### Calculated density, elastic constant C12 and refractive index of crystals that contain sulfur

Below are 13 crystals that contain sulfur. For each one, VASP 6.6.1 calculations at the PBE level give the density, elastic constant C12 and refractive index shown. PBE usually gives volumes slightly larger than measured ones, and so densities that are slightly too low. These calculations do not tell us whether all of these crystals can be made. Some of them exist only on paper.

```
crystal       structure  density (g/cm³)  C12 (GPa)  long-wavelength refractive index
K8SeS3            Pm-3m             1.89         10                             1.776
NaLiS      half-Heusler             1.72         17                             1.903
MgS         zinc blende             2.03         49                             2.005
Mg4TeSe2S          P3m1             3.12         35                             2.189
Mg3TeSeS           P3m1             3.10         31                             2.202
Y2MgS4            P-6m2             2.77         52                             2.205
Mg2ZnCdS4         I-42m             3.20         51                             2.219
MgZnCd2S4           I-4             3.88         50                             2.334
Al2CuAgS4           I-4             3.64         59                             2.502
Zn2SeS             P3m1             4.59         46                             2.549
Y2Te2S            P-6m2             4.52         54                             2.699
Hf2SN2         P6_3/mmc             9.69        158                             2.939
KNbS3               R3m             3.14         34                             3.199
```

The elastic constant C12 is highest for Hf2SN2, at 158 GPa, and lowest for K8SeS3, at 10 GPa. In general, a higher elastic constant C12 goes with a higher density in this table. Y2MgS4 does not fit this tendency: its elastic constant C12 is higher than that of Zn2SeS (52 GPa against 46 GPa), yet its density is lower, 2.77 g/cm³ against 4.59 g/cm³.